The electron affinity, ionisation energy and minimum direct gap shown below were computed for 7 films with (11-20) faces using WC in SIESTA. The geometries were taken from an earlier relaxation with PBE.

| crystal | crystal structure | film | electron affinity (eV) | ionisation energy (eV) | minimum direct gap (eV) |
|---|---|---|---|---|---|
| In2SbP(11-20) | P3m1 | 8.9 Å | 3.79 | 4.865 | 1.080 |
| HgSnCO(11-20) | R3m | 10.9 Å | 4.60 | 5.022 | 0.424 |
| GaBP2(11-20) | P3m1 | 3.5 Å | 4.27 | 5.507 | 1.296 |
| ZnCdTe2(11-20) | P3m1 | 6.8 Å | 3.47 | 5.544 | 2.074 |
| Mg3HgSeS3(11-20) | P3m1 | 8.3 Å | 3.73 | 5.956 | 2.245 |
| LiNbO3(11-20) | R3c | 5.2 Å | 2.82 | 6.276 | 3.456 |
| Ca2ClF3(11-20) | R3m | 3.9 Å | 0.88 | 6.745 | 5.869 |

A higher ionisation energy generally goes along with a larger minimum direct gap in this set. Among the departures from this tendency is HgSnCO(11-20). Its ionisation energy of 5.022 eV exceeds the 4.865 eV of In2SbP(11-20), whereas its minimum direct gap (0.424 eV) is smaller than the 1.080 eV found for In2SbP(11-20). The ionisation energy ranges from 4.865 eV for In2SbP(11-20) to 6.745 eV for Ca2ClF3(11-20).